I calculated the density of states near the Fermi level, mean nearest-neighbour distance and surface energy of 12 films with (100) faces with r2SCAN+D3(BJ)-ATM, using the unnamed plane-wave code, and the values are collected below.

| crystal | crystal structure | film | DOS within 0.2 eV of the Fermi level (states/eV per atom) | mean nearest-neighbour distance (Å) | surface energy (J/m²) |
|---|---|---|---|---|---|
| HfTiSi3Ge(100) | C2 | 6.5 Å | 0.495 | 2.54 | 1.98 |
| ZrZnAgC2(100) | I-4m2 | 8.1 Å | 0.278 | 2.10 | 0.85 |
| TiGe2(100) | Fddd | 3.7 Å | 0.597 | 2.52 | 1.65 |
| LaTiO3(100) | Pnma | 11.2 Å | 0.420 | 2.05 | 1.46 |
| ZrPd7As2(100) | I4/mmm | 6.1 Å | 0.584 | 2.54 | 1.58 |
| NbSiAs(100) | P4/nmm | 6.9 Å | 0.502 | 2.56 | 2.24 |
| ThGaSi(100) | I-4m2 | 8.3 Å | 0.569 | 2.64 | 1.41 |
| TiAl2(100) | Cmmm | 7.8 Å | 0.659 | 2.74 | 2.10 |
| Ti4O5(100) | I4/m | 6.6 Å | 0.332 | 1.97 | 1.78 |
| Ti3MoSi2C6(100) | C2 | 9.7 Å | 0.226 | 1.90 | 1.73 |
| ThCu2Si2(100) | I4/mmm | 8.2 Å | 0.434 | 2.49 | 1.93 |
| TiIrO4(100) | Cmmm | 6.4 Å | 0.480 | 1.89 | 1.47 |

At the top of the range in density of states near the Fermi level is TiAl2(100) with 0.659 states/eV per atom, at the bottom Ti3MoSi2C6(100) with 0.226 states/eV per atom. As a tendency, I see a larger mean nearest-neighbour distance in the crystals whose density of states near the Fermi level is higher. This does not hold for TiIrO4(100) and ZrZnAgC2(100). With 0.480 states/eV per atom against 0.278 states/eV per atom, TiIrO4(100) has the higher density of states near the Fermi level, yet its mean nearest-neighbour distance is smaller: 1.89 Å against 2.10 Å.